Calculated values of formation energy and band gap for crystals of space group P-6m2 that contain sulfur

This brief records the formation energy and band gap calculated for 11 crystals of space group P-6m2 that contain sulfur. All values came from r2SCAN calculations run in GPAW 26.7.0.

```
crystal   formation energy (eV/atom)  band gap (eV)
ZrTi7S8                        -1.69           0.00
HfTi7S8                        -1.67           0.00
Zn2SeS                         -0.57           0.26
Zr4SeC2S                       -1.52           0.00
Ti7NbS8                        -1.61           0.00
BeAl2P2S                       -0.41           0.74
V2SiP2S2                       -0.39           0.00
Ca3SeS2                        -2.34           2.33
SrAg4CS                         0.45           0.00
Lu2BeP2S                       -1.21           1.20
SrCu4CS                         0.43           0.00
```

No clear relation between the band gap and the formation energy appeared in this table. SrAg4CS had the highest formation energy, at 0.45 eV/atom, and Ca3SeS2 the lowest, at -2.34 eV/atom.